The values below are calculated with PBEsol in the unnamed code and cover the density and Drude plasma energy of 8 crystals that contain indium.

| crystal | structure | density (g/cm³) | Drude plasma energy (eV) |
|---|---|---|---|
| In5Sn | R32 | 7.41 | 9.0 |
| In2AuSn | P-6m2 | 9.55 | 8.1 |
| InSe | rock salt | 6.57 | 6.8 |
| Ga3InN | Pm-3m | 6.71 | 6.0 |
| Na2In | I4/mcm | 2.86 | 5.6 |
| Mg2InN | R-3m | 4.39 | 5.0 |
| BaMgIn3 | I-4m2 | 5.89 | 3.9 |
| Sc3InB | Pm-3m | 4.34 | 2.6 |

In most cases, the crystal with the higher Drude plasma energy also has the higher density. Compared with BaMgIn3, Na2In has a higher Drude plasma energy (5.6 eV against 3.9 eV) but a lower density (2.86 g/cm³ against 5.89 g/cm³), contrary to the trend. The density ranges from 2.86 g/cm³ for Na2In to 9.55 g/cm³ for In2AuSn.